All values below are calculated results, not measurements: surface energy and band gap of 9 films that contain lead, obtained with PBEsol using Quantum ESPRESSO.

```
crystal            crystal structure    film  surface energy (J/m²)  band gap (eV)
CsPbBr3(010)                    Pnma   9.1 Å                  0.179            3.2
BaSn2PbS4(010)                  C2/m   8.4 Å                  0.296            1.4
Sn4PbTe4Se(100)               I4/mmm   4.4 Å                  0.265            0.9
PbS(001)                   rock salt  14.8 Å                  0.271            0.7
Sn2PbSe2S(10-10)               P-3m1  10.9 Å                  0.426            0.2
SnPb4Se3S2(11-20)               R-3m   6.4 Å                  0.556            0.2
RuPbO4(100)                  P-42_1m   9.5 Å                  0.455            0.0
YPbPS(110)                    P4/mmm  11.5 Å                  0.537            0.0
SnPb(100)                       Pmma  11.9 Å                  0.521            0.0
```

Surface energy ranges from 0.179 J/m² for CsPbBr3(010) to 0.556 J/m² for SnPb4Se3S2(11-20). In most cases, the crystal with the larger band gap has the lower surface energy. Compare SnPb4Se3S2(11-20) with RuPbO4(100): band gap 0.2 eV against 0.0 eV, so SnPb4Se3S2(11-20) has the larger band gap. Its surface energy, 0.556 J/m², is still higher than the 0.455 J/m² of RuPbO4(100).